Computed distance to the site's neighbours, change in volume per atom and density of states near the Fermi level for point defects in crystals that contain iridium

All values in the table were calculated with LDA using the unnamed code. They cover the distance to the site's neighbours, change in volume per atom and density of states near the Fermi level of 9 point defects in crystals that contain iridium.

```
crystal	crystal structure	defect	mean distance to neighbours (Å)	change in volume (%)	DOS within 0.4 eV of the Fermi level (states/eV per atom)
Ti3IrSi4	Pm	6.25% Bi	2.8532	4.01	0.559
Cr3Fe3Ir2	P-6m2	Pt-doped, cell of 24 atoms	2.5666	1.93	1.007
Al6CuIrMo	I4mm	Li-doped, cell of 36 atoms	2.5829	0.86	0.451
YIr2Si2	I4/mmm	Ge-doped, cell of 25 atoms	2.4394	0.65	0.324
CeIr2Si2	P4/nmm	Ge-doped, cell of 30 atoms	2.4649	0.56	1.168
CoPdIr2Si8	Cmmm	Pt-doped, cell of 24 atoms	2.4730	0.39	0.234
Ba2IrO4	I4/mmm	N-doped, cell of 35 atoms	1.8805	0.35	0.465
IrRu3O8	P2/m	12.5% N	1.8990	0.31	0.570
BaGa6Ir	P4/mmm	La-doped, cell of 32 atoms	3.3477	-1.43	0.375
```

Sorting by density of states near the Fermi level leaves the change in volume per atom without a recognizable pattern. A similar density of states near the Fermi level does not imply a similar change in volume per atom: Ti3IrSi4 with 6.25% Bi has 0.559 states/eV per atom and 4.01 %, IrRu3O8 with 12.5% N has 0.570 states/eV per atom and 0.31 %.